Here are 7 crystals that contain zinc. The density of states near the Fermi level, density, Fermi velocity and mean nearest-neighbour distance in each row come from PBE calculations run in CP2K.

```
crystal  structure  DOS within 0.2 eV of the Fermi level (states/eV per atom)  density (g/cm³)  mean Fermi velocity (×10⁵ m/s)  mean nearest-neighbour distance (Å)
Ti2Zn       I4/mmm                                                      1.006             5.42                            2.69                               2.7819
Hf2Zn       I4/mmm                                                      0.718            11.76                            3.95                               2.9170
YZnPt         I4mm                                                      0.443             9.88                            5.26                               2.8551
LiZnAl        P4mm                                                      0.364             3.19                            9.10                               2.7611
ZnAlGa        P4mm                                                      0.349             5.02                           12.20                               2.7171
TiZnGa2     P4/mmm                                                      0.303             6.81                            6.42                               2.7828
LiZnB2       P-6m2                                                      0.154             3.73                           10.44                               1.9232
```

- The density of states near the Fermi level ranges from 0.154 states/eV per atom for LiZnB2 up to 1.006 states/eV per atom for Ti2Zn.
- Crystals with a higher density of states near the Fermi level mostly have a lower Fermi velocity.
- Compare LiZnAl and TiZnGa2. The density of states near the Fermi level of LiZnAl is higher, 0.364 states/eV per atom against 0.303 states/eV per atom, but its Fermi velocity is higher: 9.10 ×10⁵ m/s against 6.42 ×10⁵ m/s.